# Substitution energy and density of states near the Fermi level for a set of point defects in crystals that contain nickel

This table contains substitution energy and density of states near the Fermi level of 18 point defects in crystals that contain nickel. The values come from r2SCAN calculations run in the unnamed plane-wave code.

```
crystal	crystal structure	defect	substitution energy (eV)	DOS within 0.4 eV of the Fermi level (states/eV per atom)
Al4Ni3Rh	P4/mmm	Mn-doped, cell of 32 atoms	1.201	0.46
Ni2B	I4/mcm	Zn-doped, cell of 24 atoms	0.497	0.52
Ni2Ge	P6_3/mmc	Ga-doped, cell of 36 atoms	-0.363	0.55
InNi3	Cu3Au type	Pt-doped, cell of 32 atoms	-0.646	0.73
ThNi2B2C	I4/mmm	Fe-doped, cell of 30 atoms	0.786	0.48
Al3Ni2	P-3m1	Co-doped, cell of 45 atoms	0.550	0.28
MgGa3Ni4	R-3m	Si-doped, cell of 32 atoms	-0.239	0.44
Al4CoNi3	P4/mmm	Fe-doped, cell of 64 atoms	0.723	0.39
LaNi2	cubic Laves	Pt-doped, cell of 24 atoms	-1.548	0.63
FeNi3	Cu3Au type	Ge-doped, cell of 32 atoms	0.226	0.67
Ni2Pt2SiGe3	Pm	Pb-doped, cell of 32 atoms	4.524	0.38
HfNi2Si2	I4/mmm	Ag-doped, cell of 25 atoms	2.274	0.48
Al6Ni2CuPt	P3m1	Sn-doped, cell of 30 atoms	1.199	0.20
HfGaNi	P-62m	Li-doped, cell of 27 atoms	1.670	0.44
Hf2Ni2Si3	Cmcm	Ge-doped, cell of 28 atoms	0.517	0.39
NiSb	NiAs type	Sn-doped, cell of 32 atoms	-0.088	0.47
ThNi2	cubic Laves	Pt-doped, cell of 24 atoms	-1.337	0.96
Co3Ni2Si10	C2/m	Cu-doped, cell of 30 atoms	1.636	0.17
```

- Pt-doped ThNi2 has the highest density of states near the Fermi level, at 0.96 states/eV per atom. Cu-doped Co3Ni2Si10 has the lowest, at 0.17 states/eV per atom.
- A higher substitution energy mostly goes with a lower density of states near the Fermi level in this table.
- Ag-doped HfNi2Si2 and Co-doped Al3Ni2 do not follow this tendency. Ag-doped HfNi2Si2 has the higher substitution energy (2.274 eV against 0.550 eV), but its density of states near the Fermi level is higher (0.48 states/eV per atom against 0.28 states/eV per atom).

Defect energies are for neutral defects, with atoms exchanged against the pure elements.